## Crystals of space group P4/mmm that contain antimony and their calculated density and mean nearest-neighbour distance

The table lists the density and mean nearest-neighbour distance of 8 crystals of space group P4/mmm that contain antimony. All values were calculated with r2SCAN in VASP.

```
crystal    density (g/cm³)  mean nearest-neighbour distance (Å)
Cs2AgSbI6            4.735                                3.199
Na5LiSb2             3.022                                3.189
BiSb                 8.544                                3.174
PbSb                 8.700                                3.129
Sb                   6.873                                3.069
Pt6PbSb             18.407                                2.849
Al2SbP               4.288                                2.703
Li2BiSbS4            4.740                                2.675
```

No crystal in the table has a mean nearest-neighbour distance above that of Cs2AgSbI6, which is 3.199 Å. None has a mean nearest-neighbour distance below that of Li2BiSbS4, which is 2.675 Å. Knowing the density of a crystal here says little about its mean nearest-neighbour distance.